Mean nearest-neighbour distance, bulk modulus and formation energy of crystals that contain lithium

With PBEsol in VASP 6.6.1, the mean nearest-neighbour distance, bulk modulus and formation energy were calculated for 12 crystals that contain lithium. The results are listed in the table.

```
crystal           structure  mean nearest-neighbour distance (Å)  bulk modulus (GPa)  formation energy (eV/atom)
LiAlF4                P-43m                                1.728               47.61                      −3.263
LiGaPb2O6             P-31m                                2.059              137.60                      −1.196
LiNbO3     cubic perovskite                                2.124              196.40                      −2.515
Li3TaS4               P-43m                                2.360               11.51                      −1.151
LiZn2Rh             Heusler                                2.572              118.96                      −0.383
LiAlGe         half-Heusler                                2.579               60.05                      −0.303
LiZn                  Fd-3m                                2.624               48.65                      −0.197
Li2AgGe             Heusler                                2.663               53.37                      −0.246
LiInTe2                P3m1                                2.711               24.42                      −0.514
LiCdPdSn              F-43m                                2.814               86.40                      −0.478
LiAg7                 Fm-3m                                2.850              102.17                      −0.068
LiMg7                 Im-3m                                3.052               34.65                       0.001
```

When the crystals are compared, a higher formation energy is usually matched by a larger mean nearest-neighbour distance. Against this tendency, the mean nearest-neighbour distance of LiAlGe (2.579 Å) is smaller than that of LiInTe2 (2.711 Å), although LiAlGe has a higher formation energy (−0.303 eV/atom against −0.514 eV/atom). LiZn and LiCdPdSn form a further exception. Formation energy: −0.197 eV/atom for LiZn, −0.478 eV/atom for LiCdPdSn. So the higher formation energy belongs to LiZn. Mean nearest-neighbour distance: 2.624 Å for LiZn, 2.814 Å for LiCdPdSn. Against the tendency, the mean nearest-neighbour distance of LiZn is smaller. The mean nearest-neighbour distance ranges from 1.728 Å for LiAlF4 to 3.052 Å for LiMg7.